Please find below the mean nearest-neighbour distance, density and formation energy of 10 crystals that contain bismuth, which I calculated with PET-OMat-S in UPET 0.3.1. Unlike the other columns, the mean atomic mass is taken from the formula rather than from the calculations. Please bear in mind that some of these crystals exist only on paper, and calculations of this kind cannot show whether all of them can be made.

| crystal | structure | mean nearest-neighbour distance (Å) | density (g/cm³) | formation energy (eV/atom) | mean atomic mass (u) |
|---|---|---|---|---|---|
| HoBi | rock salt | 3.15 | 9.888 | −0.814 | 186.95 |
| LiBiTe2 | I4_1/amd | 3.11 | 6.486 | −0.478 | 117.78 |
| Ag3BiTe4 | C2/m | 2.87 | 7.655 | −0.088 | 130.37 |
| Ti4Al2BiSb | Pmmm | 2.82 | 6.474 | −0.184 | 72.02 |
| VAlBi | P3_112 | 2.80 | 8.482 | 0.264 | 95.63 |
| MgCuBi | half-Heusler | 2.78 | 7.418 | −0.100 | 98.94 |
| CuBiTe2 | R3m | 2.73 | 6.561 | −0.004 | 131.93 |
| Al3BiSb2 | I-4m2 | 2.72 | 4.720 | −0.060 | 88.91 |
| Mn2NiAuBi2 | R3m | 2.66 | 10.118 | 0.097 | 130.58 |
| In3Cu3Bi2N2 | P4mm | 2.33 | 8.233 | 0.416 | 98.11 |

Of the crystals in the table, HoBi has the largest mean nearest-neighbour distance, at 3.15 Å, and In3Cu3Bi2N2 has the smallest mean nearest-neighbour distance, at 2.33 Å. Crystals with a higher formation energy tend, on the whole, to have a smaller mean nearest-neighbour distance. This does not hold for VAlBi and Al3BiSb2. The formation energy of VAlBi is higher, at 0.264 eV/atom against −0.060 eV/atom, but its mean nearest-neighbour distance is larger, at 2.80 Å against 2.72 Å.